The table lists defect formation energy, gap between filled and empty levels and outward shift of the neighbours for 8 point defects in crystals that contain sulfur, calculated with PBE+D3(BJ) in the unnamed plane-wave code.

```
crystal     crystal structure                                               defect  defect formation energy (eV)  gap between filled and empty levels (eV)  mean outward shift of neighbours (Å)
SnSeS                   P-3m1                   Se-on-S antisite, cell of 24 atoms                         0.225                                      0.74                                 0.021
Pt2SnS6                 P-3m1                   S-on-Sn antisite, cell of 36 atoms                         2.622                                      0.27                                −0.094
TiS3                   P2_1/m                         Ti vacancy, cell of 31 atoms                         6.886                                      0.00                                 0.012
Ga3InSe2S2               P3m1     S-on-Se antisite (site 1 of 2), cell of 32 atoms                        −0.308                                      0.92                                −0.036
HfSn3S8                    Cm            S vacancy (site 8 of 8), cell of 23 atoms                         1.770                                      0.00                                 0.027
W4SeS7                   P3m1                   S-on-Se antisite, cell of 48 atoms                        −0.685                                      0.80                                −0.022
MoSeS                      Cm  Mo vacancy (next to 2 S and 4 Se), cell of 23 atoms                         5.360                                      0.02                                −0.008
HfSn2SeS5                P3m1                   S-on-Se antisite, cell of 36 atoms                        −0.364                                      0.81                                −0.022
```

Mean gap between filled and empty levels: 0.66 eV for the 5 crystals that contain selenium, 0.09 eV for the remaining ones. Sorting by defect formation energy roughly reverses the order by gap between filled and empty levels, with smaller gaps between filled and empty levels mostly among crystals of higher defect formation energy. An exception: the S-on-Se antisite in Ga3InSe2S2 has a higher defect formation energy than the S-on-Se antisite in W4SeS7 (−0.308 eV against −0.685 eV), yet its gap between filled and empty levels is larger (0.92 eV against 0.80 eV).

Defect energies are given for neutral defects, with atoms exchanged with the pure elements.